### Point defects in crystals that contain gallium: outward shift of the neighbours and maximum shift of a host atom

The table below gives the outward shift of the neighbours and maximum shift of a host atom of 15 point defects in crystals that contain gallium, calculated with PBEsol in GPAW.

```
crystal	crystal structure	defect	mean outward shift of neighbours (Å)	max. shift of a host atom (Å)
SrAl2Ga2	Imm2	Sr-on-Al antisite (5-fold site), cell of 25 atoms	0.379	0.58
LaLu2Ga4In5	Pmm2	In vacancy (site 2 of 5), cell of 23 atoms	-0.096	0.53
Ga3AlAs4	P3m1	As vacancy (site 4 of 4), cell of 31 atoms	-0.156	0.43
GaInSe2	–	Se vacancy (next to 3 In), sheet, cell of 35 atoms	-0.292	0.35
AlGa5As6	Pm	Ga vacancy (site 1 of 5), cell of 23 atoms	-0.218	0.30
GaSb	wurtzite	Ga-on-Sb antisite, cell of 36 atoms	-0.159	0.17
GaInS3	R32	In-on-Ga antisite, cell of 30 atoms	0.102	0.13
Ga5InAs6	P3m1	In-on-Ga antisite (site 3 of 5), cell of 36 atoms	0.120	0.13
AlGa2As3	P3m1	As-on-Ga antisite (site 2 of 2), +3% biaxial strain in the (0001) plane, cell of 24 atoms	0.087	0.12
Li3GaIn	R3m	Li-on-In antisite, cell of 35 atoms	-0.022	0.11
YGa3	Cu3Au type	Ga vacancy, cell of 31 atoms	-0.028	0.05
MnGaCo2	Heusler	Mn vacancy, cell of 31 atoms	0.003	0.02
GaAs	zinc blende	Ga-on-As antisite, cell of 32 atoms	-0.012	0.01
SrGa2	P6/mmm	Sr vacancy, cell of 23 atoms	-0.011	0.01
AlGa2InSb4	R3m	Al-on-Ga antisite (site 1 of 2), cell of 32 atoms	0.008	0.01
```

There is no evident connection between the outward shift of the neighbours and the maximum shift of a host atom among these crystals.